# Calculated maximum shift of a host atom, outward shift of the neighbours and gap between filled and empty levels for point defects in crystals that contain germanium

The table lists the maximum shift of a host atom, outward shift of the neighbours and gap between filled and empty levels of 11 point defects in crystals that contain germanium, as calculated with PBE in Quantum ESPRESSO 7.5.

```
crystal     crystal structure                                                defect  max. shift of a host atom (Å)  mean outward shift of neighbours (Å)  gap between filled and empty levels (eV)
SiGe2                    P3m1  Ge vacancy (next to 1 Ge and 3 Si), cell of 23 atoms                            2.6                                 -0.65                                      0.00
Sc4GeTe7                P-3m1            Sc vacancy (site 1 of 2), cell of 35 atoms                            0.2                                 -0.06                                      0.00
Si3Ge5Sn2                  Cm            Ge vacancy (site 4 of 5), cell of 29 atoms                            2.3                                 -0.66                                      0.00
Si3GeSn2N8                 Pm            Si vacancy (site 2 of 3), cell of 27 atoms                            0.3                                  0.10                                      0.00
GeSe                      R3m                   Se-on-Ge antisite, cell of 32 atoms                            0.2                                  0.24                                      0.00
GeSe2                   I-42d                          Ge vacancy, cell of 23 atoms                            0.9                                 -0.65                                      1.30
Hf2TiGeO8                  Cm             O vacancy (site 3 of 8), cell of 35 atoms                            2.3                                  0.07                                      1.87
ZrSi4GeN8                 I-4                   Ge-on-Si antisite, cell of 28 atoms                            0.1                                  0.10                                      2.27
SiGeO4                P-42_1m   O vacancy (next to 2 Ge and 1 Si), cell of 23 atoms                            0.6                                 -0.17                                      2.82
La2MgGeO6                Pmm2             O vacancy (site 1 of 5), cell of 29 atoms                            0.7                                 -0.53                                      2.98
Si5GeN8                   I-4     Ge-on-Si antisite (site 1 of 2), cell of 28 atoms                            0.1                                  0.09                                      3.54
```

- The outward shift of the neighbours mostly decreases as the maximum shift of a host atom increases.
- An exception is the O vacancy in Hf2TiGeO8: its maximum shift of a host atom is larger than that of the O vacancy in La2MgGeO6 (2.3 Å against 0.7 Å), yet its outward shift of the neighbours is larger (0.07 Å against -0.53 Å).
- Crystals that contain nitrogen, 3 in number, have a mean maximum shift of a host atom of 0.2 Å. For the others the mean is 1.2 Å.